The density and volume per atom of 12 crystals that contain tin were calculated with LDA in CP2K 2026.2, and the results are collected in the following table. The mean atomic mass is simply obtained from the formula of each crystal, not from the calculations.

| crystal | structure | density (g/cm³) | volume per atom (Å³) | mean atomic mass (u) |
|---|---|---|---|---|
| Sn3Bi2 | Pn-3m | 7.07 | 36.350 | 154.8 |
| In2Sn | antifluorite | 6.66 | 28.965 | 116.1 |
| SiGeSnPb | Pmm2 | 6.50 | 27.259 | 106.7 |
| Si3Sn | Cmcm | 3.74 | 22.526 | 50.7 |
| Ge2SnSeS2 | Imm2 | 5.32 | 21.165 | 67.8 |
| SiSn | C222 | 5.92 | 20.575 | 73.4 |
| Co3Ni3Sn4Te3S | Cm | 8.10 | 18.193 | 88.8 |
| Al2CuSnS5 | P3m1 | 4.18 | 17.494 | 44.1 |
| Si2SnO6 | C222 | 3.22 | 15.540 | 30.1 |
| Cu2AgSn | Pmm2 | 9.73 | 15.084 | 88.4 |
| MgSnO2 | Aem2 | 5.59 | 12.998 | 43.8 |
| Ge3SnO8 | C2/m | 6.63 | 9.702 | 38.7 |

As a rule, though not without exceptions, a higher mean atomic mass goes together with a larger volume per atom in this table. A case that runs against it is Co3Ni3Sn4Te3S, whose mean atomic mass of 88.8 u exceeds the 50.7 u of Si3Sn, while its volume per atom of 18.193 Å³ is smaller than the value for Si3Sn, 22.526 Å³. The volume per atom ranges from 9.702 Å³ for Ge3SnO8 up to 36.350 Å³ for Sn3Bi2.